**Surface energy and mean nearest-neighbour distance of films with (11-20) faces, a worked exercise**

The surface energy and mean nearest-neighbour distance of 7 films with (11-20) faces appear in the table that follows. They come from calculations with PET-OMat-S, carried out in UPET.

| crystal | crystal structure | film | surface energy (J/m²) | mean nearest-neighbour distance (Å) |
|---|---|---|---|---|
| SiSnC2(11-20) | P6_3mc | 8.4 Å | 1.697 | 1.92 |
| Al2PN(11-20) | R3m | 6.9 Å | 0.498 | 1.98 |
| Ge3C(11-20) | P-6m2 | 7.3 Å | 0.013 | 2.13 |
| GaInSbN(11-20) | R3m | 5.8 Å | 0.377 | 2.16 |
| CoCu(11-20) | WC type | 7.4 Å | 1.955 | 2.39 |
| Al3As2P(11-20) | P3m1 | 7.9 Å | 0.741 | 2.40 |
| Pb5TeS4(11-20) | R-3m | 8.6 Å | 0.219 | 2.79 |

No clear tendency links the surface energies to the mean nearest-neighbour distances of these crystals. Of all the crystals listed, Pb5TeS4(11-20) has the largest mean nearest-neighbour distance (2.79 Å) and SiSnC2(11-20) the smallest (1.92 Å).